Notes on crystals of four elements: net spin moment per atom and band gap on the k-point mesh

We look at 8 crystals of four elements in this table. The net spin moment per atom and band gap on the k-point mesh were calculated with r2SCAN, using VASP 6.6.1. We did not relax the structures with the same method. That step was done with PBE+U. Gaps under 0.1 eV are given as zero. The mean atomic mass is not a calculated result. It follows from the formula. A calculated crystal is not always a real one. Calculations of this kind do not show whether all of these can be made, and some exist only on paper.

| crystal | structure | net moment per atom (μB) | mean atomic mass (u) | gap on the k-point mesh (eV) |
|---|---|---|---|---|
| Li4VReO6 | C2/c | 0.33 | 30 | 0.00 |
| Na2MnB2O6 | R-3 | 0.27 | 20 | 2.03 |
| Li7Mn2Co3O12 | C2/m | 0.25 | 22 | 1.47 |
| VCdAg2F7 | Imma | 0.18 | 47 | 0.83 |
| LiNiPbF6 | P-31c | 0.13 | 43 | 0.00 |
| Ba3NiRhO6 | R-3c | 0.09 | 61 | 0.00 |
| CsFeCoF6 | C2/c | 0.00 | 40 | 0.41 |
| Sr3FeIrO6 | R-3c | 0.00 | 55 | 0.99 |

Compare the mean atomic mass with the net spin moment per atom. On the whole, a higher mean atomic mass comes with a smaller net spin moment per atom. Compare VCdAg2F7 with CsFeCoF6. The mean atomic mass is 47 u for VCdAg2F7 and 40 u for CsFeCoF6. By the tendency, you would expect the opposite of what we find: the net spin moment per atom of VCdAg2F7 is larger, 0.18 μB against 0.00 μB. The 3 crystals that contain lithium have a mean net spin moment per atom of 0.24 μB. For the others the mean is 0.11 μB.